## Table of density of states near the Fermi level and maximum atomic spin moment for crystals that contain iron

For 14 crystals that contain iron, the table gives the density of states near the Fermi level and maximum atomic spin moment, all calculated in GPAW at the PBE level. Before these calculations, all structures had been relaxed with rev-vdW-DF2.

```
crystal     structure  DOS within 0.2 eV of the Fermi level (states/eV per atom)  max. spin moment of an atom (μB)
FeCuTeO        P4/nmm                                                       0.89                               3.1
NbFeTe4          P2/m                                                       0.53                               1.0
TaFeSe4         P-6m2                                                       0.68                               1.7
NbFeTe2Se2       P2/m                                                       0.67                               1.3
FeCl2            R-3m                                                       0.75                               3.4
ZnFeSe2         P-4m2                                                       0.79                               3.1
FeCuSO         P4/nmm                                                       1.02                               3.4
NbFeSe2S2        P2/m                                                       0.46                               0.8
TaFeTe4          P2/m                                                       0.51                               0.9
FeCl2           P-3m1                                                       0.86                               3.4
Fe2PCl           P4mm                                                       0.63                               2.1
FeSbSe4         P-6m2                                                       0.57                               2.0
FeNiSe2         P-4m2                                                       0.82                               1.5
FeCl2       CdI2 type                                                       0.85                               3.4
```

There is a general tendency here: the density of states near the Fermi level is mostly higher where the maximum atomic spin moment is larger. Compare FeCl2 (R-3m) with FeCuTeO. Although the maximum atomic spin moment of FeCl2 (R-3m) is larger (3.4 μB against 3.1 μB), its density of states near the Fermi level is lower, at 0.75 states/eV per atom against 0.89 states/eV per atom. For the 3 crystals that contain niobium, the mean maximum atomic spin moment comes to 1.0 μB. The remaining crystals average 2.5 μB.